Films that contain lithium, calculated ionisation energy, electron affinity and minimum direct gap

For 11 films that contain lithium, ionisation energy, electron affinity and minimum direct gap were calculated with HSE06@PBE using GPAW. The results are tabulated below. Before the calculations, each structure was relaxed with PBE.

| crystal | crystal structure | film | ionisation energy (eV) | electron affinity (eV) | minimum direct gap (eV) |
|---|---|---|---|---|---|
| Li2WGeO6(11-20) | R-3 | 7.6 Å | 8.6 | 4.91 | 3.7 |
| LiGaO2(110) | P4/mmm | 8.5 Å | 7.0 | 4.84 | 2.5 |
| LiInO2(001) | I4_1/amd | 9.5 Å | 6.4 | 4.02 | 3.1 |
| LiGaAsI(11-20) | R3m | 12.4 Å | 5.5 | 3.77 | 1.7 |
| CsLiTeO4(100) | I-4 | 12.1 Å | 8.0 | 3.51 | 4.5 |
| LiMgP(10-10) | P-62m | 22.7 Å | 4.3 | 3.23 | 1.4 |
| NaLiCl2(110) | – | 8 Å, Li at the surface | 7.9 | 2.10 | 5.8 |
| LiI(110) | – | 11 Å, I at the surface | 6.4 | 1.94 | 4.5 |
| CaLiAs(10-10) | P-62m | 12.4 Å | 3.3 | 1.94 | 1.4 |
| Li2O(111) | antifluorite | 21.4 Å | 5.2 | 0.91 | 4.3 |
| LiBO2(110) | I-42d | 8.9 Å | 7.9 | 0.81 | 7.4 |

The ionisation energy is highest for Li2WGeO6(11-20), at 8.6 eV, and lowest for CaLiAs(10-10), at 3.3 eV. Crystals with a higher ionisation energy mostly have a larger minimum direct gap. One exception is LiGaO2(110) compared with Li2O(111): its ionisation energy is higher (7.0 eV against 5.2 eV), but its minimum direct gap is smaller (2.5 eV against 4.3 eV). Separating the 6 crystals that contain oxygen gives a mean ionisation energy of 7.2 eV for them and 5.5 eV for the rest.